Using LDA as implemented in VASP 6.6.1, we computed the mean nearest-neighbour distance and minimum direct gap of 9 sheets that contain nitrogen, and the table shows them side by side.

```
crystal	form	mean nearest-neighbour distance (Å)	minimum direct gap (eV)
ZrHfI2N2	single layer	2.424	1.8
ZrHfN2Cl2	single layer	2.298	2.2
In4N3Cl3	single layer	2.205	1.0
TiBrN	single layer	2.174	0.5
Ga4N3Cl3	single layer	1.942	2.4
Al4N3Cl3	single layer	1.906	3.3
GaN	single layer	1.823	2.7
AlN	single layer	1.789	3.7
BN	5 layers	1.438	4.4
```

Where the minimum direct gap is larger, the mean nearest-neighbour distance is usually smaller. The rule does not hold for every pair. ZrHfI2N2 has a larger minimum direct gap than TiBrN (1.8 eV against 0.5 eV), yet a larger mean nearest-neighbour distance (2.424 Å against 2.174 Å). Across the table, minimum direct gaps run from 0.5 eV for TiBrN to 4.4 eV for BN.